Below are 8 crystals of space group R3. Their minimum optical phonon frequency and electronic permittivity were computed at the r2SCAN level with the unnamed plane-wave code.

```
crystal    min. optical phonon at Γ (cm⁻¹)  electronic relative permittivity
AlIn3O6                                138                             4.131
NaZr2BiO6                              107                             4.765
GaIn3O6                                132                             4.399
Y3AlO6                                 162                             3.864
SiBPN4                                 199                             3.555
Y2Sc3GaN6                              125                             6.345
YIn3O6                                 134                             4.247
ScIn3O6                                136                             4.362
```

Compare any two crystals in the table. In most cases, the one with the higher electronic permittivity has the lower minimum optical phonon frequency. Y2Sc3GaN6 and NaZr2BiO6 run against this tendency. Although Y2Sc3GaN6 has the higher electronic permittivity (6.345, compared with 4.765 for NaZr2BiO6), its minimum optical phonon frequency of 125 cm⁻¹ is higher than the 107 cm⁻¹ of NaZr2BiO6.